The table lists the electron affinity and ionisation energy of 8 sheets that contain sulfur, as calculated with HSE06@PBE in GPAW. The geometries used here had been relaxed with r2SCAN+D3(BJ).

| crystal | form | electron affinity (eV) | ionisation energy (eV) |
|---|---|---|---|
| Mo2TeS3 | 2 layers | 3.67 | 5.3 |
| SrBiS2F | single layer | 4.12 | 5.4 |
| ZrSeS | 2 layers | 4.85 | 6.3 |
| GaS | parallel, S over Ga | 3.57 | 6.4 |
| Hf2SnS6 | single layer | 5.18 | 7.1 |
| ZrHfSn2S8 | 2 layers | 5.00 | 7.2 |
| HfSn3S8 | 3 layers | 5.55 | 7.3 |
| SnS2 | 5 layers | 4.95 | 7.3 |

The ionisation energy is mostly higher where the electron affinity is larger. Against this trend, the ionisation energy of SrBiS2F (5.4 eV) is lower than that of GaS (6.4 eV), even though the electron affinity of SrBiS2F (4.12 eV) is larger than that of GaS (3.57 eV). The electron affinity ranges from 3.57 eV for GaS to 5.55 eV for HfSn3S8.